Electron affinity, ionisation energy and minimum direct gap of sheets that contain titanium: calculated values

This table gathers electron affinity, ionisation energy and minimum direct gap for 13 sheets that contain titanium. All of them came from LDA calculations run in GPAW 26.7.0. The calculations started from structures that had already been relaxed with PBE+D3(BJ).

```
crystal            form  electron affinity (eV)  ionisation energy (eV)  minimum direct gap (eV)
TiPtSnSe6  single layer                     5.1                     5.5                    0.513
TiS3           2 layers                     5.4                     5.6                    0.170
HfTiS4         2 layers                     6.0                     6.2                    0.197
Hf2TiS6    single layer                     5.9                     6.3                    0.438
Hf3TiS8        3 layers                     5.9                     6.3                    0.468
ZrHf2TiS8  single layer                     5.9                     6.3                    0.483
TiSeS      single layer                     6.0                     6.4                    0.759
Hf2TiSnS8      2 layers                     6.2                     6.5                    0.534
TiSn2S6        2 layers                     6.2                     6.5                    0.822
Ti2CO2         3 layers                     6.2                     7.0                    0.822
ZrTiN2Cl2  single layer                     5.9                     7.1                    1.553
TiCdCl6    single layer                     6.0                     8.0                    1.962
TiSnF8         2 layers                     7.1                    10.8                    3.714
```

The minimum direct gap ranged from 0.170 eV for TiS3 to 3.714 eV for TiSnF8. Crystals with a larger minimum direct gap mostly had a higher ionisation energy as well. A counterexample came from TiPtSnSe6 and Hf2TiS6: with 0.513 eV the minimum direct gap of TiPtSnSe6 was larger than the 0.438 eV of Hf2TiS6, but its ionisation energy of 5.5 eV was lower than 6.3 eV. For the 8 crystals that contain sulfur, the average minimum direct gap was 0.484 eV. The remaining crystals averaged 1.713 eV.